## Crystals of space group P-3m1, calculated elastic constant C13, volume per atom and elastic constant C44

This table holds calculated elastic constant C13, volume per atom and elastic constant C44 for 9 crystals of space group P-3m1. The method was PET-MAD-S 1.6, and the program was UPET.

| crystal | C13 (GPa) | volume per atom (Å³) | C44 (GPa) |
|---|---|---|---|
| NaLiTa2O4 | 41.1 | 10.2 | 71.44 |
| Be2CdN2 | 123.1 | 8.9 | 53.10 |
| YCd2Ge2 | 42.0 | 23.2 | 23.59 |
| Ag3Bi2AsSe6 | 47.2 | 23.7 | 19.61 |
| Ta2NbC3 | 182.9 | 11.2 | 194.51 |
| K2AgI3 | 13.3 | 38.0 | 10.34 |
| Mg3Se2S | 36.8 | 19.6 | 47.32 |
| CaCd2Sb2 | 23.4 | 28.9 | 16.84 |
| GeSn | 30.1 | 29.5 | 19.72 |

In most cases, where the elastic constant C44 is higher, the volume per atom is smaller. Compare Ta2NbC3 and Be2CdN2. Ta2NbC3 has the higher elastic constant C44, 194.51 GPa against 53.10 GPa. Its volume per atom, 11.2 Å³, is still larger than the 8.9 Å³ of Be2CdN2.